Calculations with PBEsol in VASP were carried out for 6 crystals of four elements. The table gives the resulting density of states near the Fermi level, formation energy and net spin moment per atom. The mean atomic mass listed in the table is not a result of the calculations but follows directly from the chemical formula.

```
crystal             DOS within 0.2 eV of the Fermi level (states/eV per atom)  formation energy (eV/atom)  mean atomic mass (u)  net moment per atom (μB)
Hf3Co3SiGe2 (P-6)                                                        0.67                     −0.7567                 98.40                      0.03
Mn2CdCuSb2 (R3m)                                                         0.51                      0.3234                 88.23                      1.29
ScRuBi2O6 (P4/mmm)                                                       0.37                     −1.5371                 66.00                      0.11
HfCrNO (R3m)                                                             0.42                     −1.6430                 65.12                      0.25
VIn2CS (P-6m2)                                                           0.65                      0.2155                 64.93                      0.11
Sr2HfRuO6 (I4/m)                                                         0.27                     −2.7129                 55.08                      0.20
```

The highest formation energy in the table belongs to Mn2CdCuSb2 (0.3234 eV/atom), the lowest to Sr2HfRuO6 (−2.7129 eV/atom). A higher density of states near the Fermi level mostly goes together with a higher formation energy in this table. Not every pair follows the trend, however. Hf3Co3SiGe2 has a higher density of states near the Fermi level than Mn2CdCuSb2, with 0.67 states/eV per atom compared with 0.51 states/eV per atom, but its formation energy of −0.7567 eV/atom is lower than the 0.3234 eV/atom of Mn2CdCuSb2.